Table of shear modulus, density of states near the Fermi level and maximum zone-centre phonon frequency without LO shift for a set of crystals that contain lanthanum

Listed below are the shear modulus, density of states near the Fermi level and maximum zone-centre phonon frequency without LO shift of 17 crystals that contain lanthanum. All values are calculated, with PBE as the method and the unnamed code as the program.

```
crystal     structure  shear modulus (GPa)  DOS within 0.2 eV of the Fermi level (states/eV per atom)  max. phonon at Γ, no LO shift (cm⁻¹)
LaC2           I4/mmm                   34                                                       0.35                                1649.2
CaLaTi2O6       Fm-3m                   92                                                       0.27                                 776.6
KLaNb2O6       P4/mmm                   84                                                       0.30                                 656.0
La2FeCoSi2      P-4m2                   40                                                       0.53                                 366.9
LaSiGe          I-4m2                   25                                                       0.44                                 356.8
LaZnNiSi         Cmmm                   38                                                       0.78                                 354.7
LaAl3Pt          I4mm                   44                                                       0.50                                 327.0
La2NiS4        I4/mmm                   15                                                       0.73                                 273.6
LaAg3Si2       P6/mmm                   35                                                       0.48                                 262.6
LaMgBiSb       P4/nmm                   25                                                       0.52                                 227.2
LaMg        CsCl type                   21                                                       1.07                                 194.8
LaZnPt2        P4/mmm                   25                                                       0.40                                 161.9
LaAgBiSb       P4/nmm                   30                                                       0.28                                 138.8
La2TlCdAg4     P4/mmm                   11                                                       0.72                                 129.7
LaY              P3m1                   20                                                       1.57                                 124.7
La4BiSb          I4mm                   27                                                       1.38                                 124.1
La2Pb        P6_3/mmc                   17                                                       1.82                                 106.9
```

On the whole, maximum zone-centre phonon frequency without LO shift and shear modulus move in the same direction across the table, although individual crystals depart from this. La2NiS4 and La4BiSb form an exception: the higher maximum zone-centre phonon frequency without LO shift belongs to La2NiS4 (273.6 cm⁻¹, compared with 124.1 cm⁻¹), whereas its shear modulus (15 GPa) is lower than that of La4BiSb (27 GPa).

Likewise, LaC2 has a higher maximum zone-centre phonon frequency without LO shift than LaAl3Pt (1649.2 cm⁻¹ and 327.0 cm⁻¹, respectively), while the shear modulus of LaC2, 34 GPa, is lower than the value of 44 GPa found for LaAl3Pt. Among all entries, the shear modulus is highest for CaLaTi2O6, with 92 GPa, and lowest for La2TlCdAg4, with 11 GPa.